# Results for crystals of space group Im-3m: calculated formation energy and maximum atomic spin moment

The table below lists the formation energy and maximum atomic spin moment of 11 crystals of space group Im-3m, calculated with PBE+U in VASP 6.6.1. The mean atomic mass is determined by the formula of each crystal and is therefore independent of the calculations.

| crystal | formation energy (eV/atom) | max. spin moment of an atom (μB) | mean atomic mass (u) |
|---|---|---|---|
| Eu4Ga12Pt | −0.451 | 6.69 | 96.4 |
| K4ZnNi3F12 | −2.710 | 1.84 | 31.3 |
| Ba4Mn3WO12 | −2.594 | 3.83 | 54.5 |
| Na4ZnNi3F12 | −2.603 | 1.84 | 28.1 |
| Rb4ZnNi3F12 | −2.678 | 1.84 | 40.6 |
| Gd4Rh7Sb6 | −0.844 | 6.90 | 122.3 |
| Gd4Ga12Ir | −0.587 | 6.93 | 97.5 |
| Gd4Ga12Co | −0.534 | 6.93 | 89.7 |
| Gd6Hg4PdRh12 | −0.410 | 6.93 | 134.2 |
| Gd4Ni6IrSi6 | −0.703 | 6.91 | 78.9 |
| Ni3NF12 | −1.317 | 1.70 | 26.1 |

Gd4Rh7Sb6 and Gd4Ni6IrSi6 have nearly the same maximum atomic spin moment (6.90 μB and 6.91 μB), yet their mean atomic mass values differ clearly, at 122.3 u against 78.9 u. For most pairs of crystals in the table, the one with the larger maximum atomic spin moment also has the higher mean atomic mass. An exception is Gd4Ga12Co. Its maximum atomic spin moment (6.93 μB) is larger than that of Gd4Rh7Sb6 (6.90 μB), yet its mean atomic mass, 89.7 u, is lower than the 122.3 u of Gd4Rh7Sb6. Taking separately the 4 crystals that contain fluorine, one finds a mean maximum atomic spin moment of 1.81 μB for them and of 6.45 μB for the rest.